Calculated band gap and surface energy of films with (010) faces that contain tellurium

Calculated values of the band gap and surface energy are reported for 10 films with (010) faces that contain tellurium. The unnamed code was used throughout, with PBEsol as the method.

```
crystal            crystal structure    film  band gap (eV)  surface energy (J/m²)
Ga2In2Te5S(010)                   Cm   8.3 Å            1.2                   0.29
Nb2Te3(010)                     C2/m   3.6 Å            0.2                   0.83
NbTe2(010)                      C2/m   3.6 Å            0.0                   0.66
Sb4Te3Se3(010)                  C2/m   6.2 Å            0.0                   0.50
ScGe2SbTe5(010)                   Cm  11.9 Å            0.8                   0.20
Sc2TeS2(010)                    Immm   5.1 Å            1.6                   0.38
PdPtTe4(010)                  P2_1/c  10.2 Å            0.0                   0.43
Mg2Cd3Te3Se2(010)                 Cm   8.9 Å            1.8                   0.33
Mg2Zn3Te5(010)                   R3m   4.4 Å            2.6                   0.27
ZnCdTe2(010)                      Cm   8.8 Å            1.6                   0.28
```

The surface energy ranges from 0.20 J/m² for ScGe2SbTe5(010) to 0.83 J/m² for Nb2Te3(010). In most cases, the band gap is smaller where the surface energy is higher. Contrary to this tendency, Mg2Cd3Te3Se2(010) has a higher surface energy than ScGe2SbTe5(010) (0.33 J/m² against 0.20 J/m²), while its band gap is larger (1.8 eV against 0.8 eV). A further exception is found for Nb2Te3(010) and Sb4Te3Se3(010). Although the surface energy of Nb2Te3(010) is higher (0.83 J/m² against 0.50 J/m²), its band gap is larger (0.2 eV against 0.0 eV).